Calculated mean nearest-neighbour distance and formation energy of crystals of space group P6_3/mmc

Calculated values of mean nearest-neighbour distance and formation energy for 14 crystals of space group P6_3/mmc are collected in the table. The calculations used SevenNet-0 in SevenNet. The mean atomic mass needs no calculation of the crystal, since the formula fixes it.

<table>
<tr><th>crystal</th><th>mean atomic mass (u)</th><th>mean nearest-neighbour distance (Å)</th><th>formation energy (eV/atom)</th></tr>
<tr><td>YMg2</td><td>45.8</td><td>3.1476</td><td>-0.094</td></tr>
<tr><td>Ga3Ag</td><td>79.3</td><td>2.9077</td><td>0.036</td></tr>
<tr><td>Nb3Sn</td><td>99.4</td><td>2.8922</td><td>-0.101</td></tr>
<tr><td>YGa3</td><td>74.5</td><td>2.8519</td><td>-0.548</td></tr>
<tr><td>SiGe2</td><td>57.8</td><td>2.7631</td><td>0.379</td></tr>
<tr><td>KLiSe2</td><td>51.0</td><td>2.7438</td><td>-0.892</td></tr>
<tr><td>Rh3Mo</td><td>101.2</td><td>2.7002</td><td>-0.310</td></tr>
<tr><td>AlCu3</td><td>54.4</td><td>2.5878</td><td>-0.200</td></tr>
<tr><td>CaClF</td><td>31.5</td><td>2.5333</td><td>-3.152</td></tr>
<tr><td>Ir2Si</td><td>137.5</td><td>2.5288</td><td>-0.318</td></tr>
<tr><td>LaF3</td><td>49.0</td><td>2.4221</td><td>-4.123</td></tr>
<tr><td>LaAuO2</td><td>92.0</td><td>2.1366</td><td>-2.234</td></tr>
<tr><td>SrTiO3</td><td>36.7</td><td>2.0978</td><td>-3.146</td></tr>
<tr><td>LiAlO2</td><td>16.5</td><td>1.8309</td><td>-2.554</td></tr>
</table>

As a rule, a larger mean nearest-neighbour distance goes with a higher formation energy in this table. Compare YGa3 with AlCu3: YGa3 has the larger mean nearest-neighbour distance, 2.8519 Å against 2.5878 Å, and still its formation energy (-0.548 eV/atom) is lower than that of AlCu3 (-0.200 eV/atom). Looking at the formation energy alone, the range runs from -4.123 eV/atom for LaF3 to 0.379 eV/atom for SiGe2.